For 11 crystals that contain oxygen, the mean nearest-neighbour distance, density and maximum atomic spin moment given here were calculated with LAK, using VASP 6.6.1.

| crystal | mean nearest-neighbour distance (Å) | density (g/cm³) | max. spin moment of an atom (μB) |
|---|---|---|---|
| TaVO4 (P2_1/c) | 1.995 | 7.199 | 1.87 |
| BaSrRu2O6 (P4/mmm) | 2.171 | 6.657 | 1.44 |
| NdTaZnPbO6 (F-43m) | 2.160 | 8.793 | 2.95 |
| CrSO6 (P4/mmm) | 1.668 | 3.417 | 1.56 |
| LaFeO3 (cubic perovskite) | 2.142 | 6.513 | 4.14 |
| CdNiO2 (P4/mmm) | 2.276 | 7.142 | 1.64 |
| GdScO3 (P3m1) | 2.195 | 6.352 | 6.70 |
| Sr2CuWO6 (I4/m) | 2.083 | 6.737 | 0.72 |
| BaRuO3 (cubic perovskite) | 2.213 | 6.967 | 1.96 |
| NaMnFeO4 (Imma) | 1.974 | 4.171 | 4.12 |
| Ba2CoMoO6 (Fm-3m) | 2.154 | 6.454 | 2.75 |

Among the crystals listed, GdScO3 has the largest maximum atomic spin moment, at 6.70 μB, and Sr2CuWO6 the smallest, at 0.72 μB. Comparing the maximum atomic spin moment with the density across the table reveals no evident trend.

The calculations do not show that every one of these crystals can be produced, and a number of them are purely hypothetical.